The table covers 11 point defects in crystals that contain niobium. Its columns give the maximum shift of a host atom and outward shift of the neighbours. Every value comes from a calculation with PBE in the unnamed plane-wave code.

| crystal | crystal structure | defect | max. shift of a host atom (Å) | mean outward shift of neighbours (Å) |
|---|---|---|---|---|
| NbN | I4_1md | N vacancy, cell of 35 atoms | 0.03 | 0.017 |
| Ti5Nb | P6/mmm | Nb-on-Ti antisite (14-fold site), cell of 36 atoms | 0.01 | 0.004 |
| Ta2NbCN2 | Pm | C vacancy, cell of 35 atoms | 0.07 | 0.023 |
| Nb6AsP5 | C2 | Nb vacancy (site 1 of 4), cell of 35 atoms | 0.06 | −0.013 |
| Li2TaNbO6 | R3 | Ta vacancy, cell of 39 atoms | 0.68 | 0.312 |
| ScNbB2 | Pmn2_1 | Nb vacancy, cell of 31 atoms | 0.18 | 0.023 |
| TaNbW2S8 | – | W vacancy, sheet, cell of 35 atoms | 0.25 | 0.112 |
| LiNbO3 | R3c | Li vacancy, cell of 39 atoms | 0.15 | 0.114 |
| Nb2W3 | Fmmm | W vacancy (8-fold site), cell of 34 atoms | 0.07 | −0.042 |
| Zr3NbO8 | Pmm2 | Zr vacancy (site 1 of 2), cell of 23 atoms | 1.10 | 0.274 |
| NbP | I4_1md | P vacancy, cell of 35 atoms | 0.05 | 0.011 |

In most pairs of crystals, the one with the larger maximum shift of a host atom also has the larger outward shift of the neighbours. Check the W vacancy in Nb2W3 and the N vacancy in NbN for yourself. The W vacancy in Nb2W3 has the larger maximum shift of a host atom (0.07 Å, against 0.03 Å for the N vacancy in NbN), yet its outward shift of the neighbours (−0.042 Å) is smaller than that of the N vacancy in NbN (0.017 Å). Averaged over the 3 crystals that contain oxygen, the maximum shift of a host atom is 0.64 Å. Averaged over the others, it is 0.09 Å.